# Calculated minimum direct gap, electron affinity, mean nearest-neighbour distance and ionisation energy of single layers

We calculate the minimum direct gap, electron affinity, mean nearest-neighbour distance and ionisation energy of 12 single layers with r2SCAN+rVV10, using VASP, and collect the results in the table below.

```json
[
  {"crystal": "Hf2TiS6", "minimum direct gap (eV)": 1.419, "electron affinity (eV)": 5.477, "mean nearest-neighbour distance (Å)": 2.466, "ionisation energy (eV)": 6.525},
  {"crystal": "PdN2O6", "minimum direct gap (eV)": 1.953, "electron affinity (eV)": 5.373, "mean nearest-neighbour distance (Å)": 1.336, "ionisation energy (eV)": 7.326},
  {"crystal": "SnO2", "minimum direct gap (eV)": 4.047, "electron affinity (eV)": 5.359, "mean nearest-neighbour distance (Å)": 2.090, "ionisation energy (eV)": 8.800},
  {"crystal": "PtO2", "minimum direct gap (eV)": 2.507, "electron affinity (eV)": 5.308, "mean nearest-neighbour distance (Å)": 2.035, "ionisation energy (eV)": 7.340},
  {"crystal": "Sc2Ge2Se5", "minimum direct gap (eV)": 1.084, "electron affinity (eV)": 4.932, "mean nearest-neighbour distance (Å)": 2.709, "ionisation energy (eV)": 6.016},
  {"crystal": "CdMoTeO6", "minimum direct gap (eV)": 3.679, "electron affinity (eV)": 4.712, "mean nearest-neighbour distance (Å)": 1.861, "ionisation energy (eV)": 8.293},
  {"crystal": "GeSnSb4Te8", "minimum direct gap (eV)": 0.793, "electron affinity (eV)": 4.192, "mean nearest-neighbour distance (Å)": 3.001, "ionisation energy (eV)": 4.803},
  {"crystal": "BAs", "minimum direct gap (eV)": 0.980, "electron affinity (eV)": 4.115, "mean nearest-neighbour distance (Å)": 1.944, "ionisation energy (eV)": 5.095},
  {"crystal": "Tl2O", "minimum direct gap (eV)": 1.180, "electron affinity (eV)": 3.886, "mean nearest-neighbour distance (Å)": 2.528, "ionisation energy (eV)": 5.056},
  {"crystal": "CdBr2", "minimum direct gap (eV)": 3.942, "electron affinity (eV)": 3.644, "mean nearest-neighbour distance (Å)": 2.788, "ionisation energy (eV)": 7.586},
  {"crystal": "SnTe", "minimum direct gap (eV)": 0.949, "electron affinity (eV)": 3.291, "mean nearest-neighbour distance (Å)": 2.901, "ionisation energy (eV)": 4.221},
  {"crystal": "GeO", "minimum direct gap (eV)": 2.762, "electron affinity (eV)": 3.241, "mean nearest-neighbour distance (Å)": 2.059, "ionisation energy (eV)": 5.971}
]
```

SnO2 has the largest minimum direct gap in the table (4.047 eV), and GeSnSb4Te8 has the smallest minimum direct gap (0.793 eV). A higher ionisation energy largely goes together with a larger minimum direct gap, though not for every pair of crystals. The tendency does not hold for Hf2TiS6 and GeO. With an ionisation energy of 6.525 eV, Hf2TiS6 exceeds GeO (5.971 eV) in this respect, but its minimum direct gap of 1.419 eV is smaller than that of GeO, which is 2.762 eV. Close agreement in ionisation energy, 6.016 eV for Sc2Ge2Se5 and 5.971 eV for GeO, comes with a clear difference in minimum direct gap, 1.084 eV and 2.762 eV.